The table lists the Debye temperature, elastic constant C33 and longitudinal speed of sound of 16 crystals of three elements, calculated with PET-OMAD-S in UPET.

| crystal | structure | elastic Debye temperature (K) | C33 (GPa) | longitudinal speed of sound (km/s) |
|---|---|---|---|---|
| Bi8Se3S | P3m1 | 134.83 | 61 | 2.674 |
| InAgS2 | I-42d | 205.18 | 69 | 4.036 |
| LiBi6Se8 | R-3 | 143.96 | 69 | 2.634 |
| GaIn4Sb5 | R3m | 197.52 | 80 | 3.513 |
| CaPbTe2 | P4/mmm | 191.21 | 104 | 3.303 |
| Sc2ZnGa | P4/mmm | 372.75 | 108 | 5.196 |
| CdCN2 | I-42d | 224.56 | 150 | 4.137 |
| MgCO3 | R-3c | 769.33 | 158 | 8.291 |
| YGa2N3 | I-4m2 | 339.57 | 192 | 5.828 |
| ZrTaAl2 | P4/mmm | 366.32 | 194 | 5.282 |
| LuCu2Si2 | I4/mmm | 365.49 | 197 | 4.951 |
| Hf3Si5C8 | P-4 | 457.43 | 226 | 6.412 |
| Mg3ScB8 | P6/mmm | 1052.21 | 331 | 10.805 |
| TaRuN | P4/nmm | 485.36 | 420 | 6.036 |
| Ti2VC3 | P-3m1 | 859.79 | 433 | 9.342 |
| WSiN2 | P3m1 | 573.26 | 467 | 6.885 |

The highest Debye temperature in the table was found for Mg3ScB8, at 1052.21 K, and the lowest for Bi8Se3S, at 134.83 K. Crystals with a higher Debye temperature mostly showed a higher longitudinal speed of sound as well. One deviation concerned Sc2ZnGa and YGa2N3. Although Sc2ZnGa had the higher Debye temperature, with 372.75 K against 339.57 K, its longitudinal speed of sound (5.196 km/s) was lower than that of YGa2N3 (5.828 km/s).